Take 10 strontium-doped crystals. Their substitution energy, distance to the site's neighbours and change in volume per atom, as listed below, were obtained from PBE calculations in Quantum ESPRESSO.

| crystal | crystal structure | defect | substitution energy (eV) | mean distance to neighbours (Å) | change in volume (%) |
|---|---|---|---|---|---|
| CaIn2 | P6_3/mmc | Sr-doped, cell of 36 atoms | -0.035 | 3.5798 | 0.85 |
| KAu5 | P6/mmm | Sr-doped, cell of 36 atoms | -1.372 | 3.5494 | -0.22 |
| Ba5Al5Pb | P-6m2 | Sr-doped, cell of 33 atoms | -0.053 | 3.4970 | -0.99 |
| BaSnS2 | P2_1/c | Sr-doped, cell of 32 atoms | 0.116 | 3.0884 | -1.17 |
| BaZr2PbO6 | Pmm2 | Sr-doped, cell of 40 atoms | 0.160 | 2.9620 | -0.43 |
| BaSnO3 | cubic perovskite | Sr-doped, cell of 40 atoms | 0.061 | 2.9157 | -0.65 |
| Ba2TiNbO6 | P4/mmm | Sr-doped, cell of 30 atoms | -0.112 | 2.8541 | -0.90 |
| BaO2 | I4/mmm | Sr-doped, cell of 24 atoms | 0.102 | 2.7173 | -1.88 |
| BaCaTi2O6 | Pmm2 | Sr-doped, cell of 40 atoms | -0.116 | 2.6127 | -0.96 |
| BaF2 | fluorite | Sr-doped, cell of 24 atoms | -0.015 | 2.6068 | -2.33 |

Sr-doped CaIn2 has the largest distance to the site's neighbours here, 3.5798 Å. Sr-doped BaF2 has the smallest, 2.6068 Å. Now compare the change in volume per atom with the distance to the site's neighbours. Crystals whose change in volume per atom is larger mostly have a larger distance to the site's neighbours too. This is a tendency, not a strict rule.

Sr-doped BaSnO3 and Sr-doped Ba5Al5Pb break the pattern. The change in volume per atom of Sr-doped BaSnO3 is larger: -0.65 % against -0.99 %. But its distance to the site's neighbours is smaller: 2.9157 Å against 3.4970 Å. 5 of the crystals contain oxygen. Their average distance to the site's neighbours comes to 2.8124 Å. The other crystals average 3.2643 Å.

We treat the defects as neutral. Each energy assumes the atoms come from or go to the pure elements.